**Table of surface energy and band gap for films with (010) faces that contain arsenic**

For 9 films with (010) faces that contain arsenic, the surface energy and band gap were computed with PBE using GPAW 26.7.0, and the results are collected in the following table.

| crystal | crystal structure | film | surface energy (J/m²) | band gap (eV) |
|---|---|---|---|---|
| Mo2AsP(010) | Pmc2_1 | 12.8 Å | 2.2 | 0.00 |
| Al3As2P(010) | Imm2 | 6.0 Å | 0.8 | 0.49 |
| Ca4LiGaAs4(010) | Cm | 6.4 Å | 0.8 | 0.37 |
| Ga3SbAs2(010) | Imm2 | 12.6 Å | 0.6 | 0.57 |
| AlIn2As2P(010) | Cm | 8.4 Å | 0.6 | 1.26 |
| Al3Ga3Bi2SbAs3(010) | Cm | 19.2 Å | 0.4 | 0.30 |
| In4SbAsP2(010) | Cm | 4.4 Å | 0.4 | 1.55 |
| GaCuAsCl(010) | Cc | 7.9 Å | 0.2 | 1.16 |
| Sb2As2Te3S3(010) | C2/m | 4.0 Å | 0.0 | 1.47 |

The surface energies range from 0.0 J/m² for Sb2As2Te3S3(010) to 2.2 J/m² for Mo2AsP(010). In general, the band gap is smaller where the surface energy is higher.

Compare Al3As2P(010) and Al3Ga3Bi2SbAs3(010): the surface energy is higher for Al3As2P(010) (0.8 J/m² against 0.4 J/m²), whereas the band gap of Al3As2P(010) is larger (0.49 eV against 0.30 eV). This does not follow the tendency. Averaged over the 4 crystals that contain phosphorus, the surface energy is 1.0 J/m². For the remaining crystals the mean is 0.4 J/m².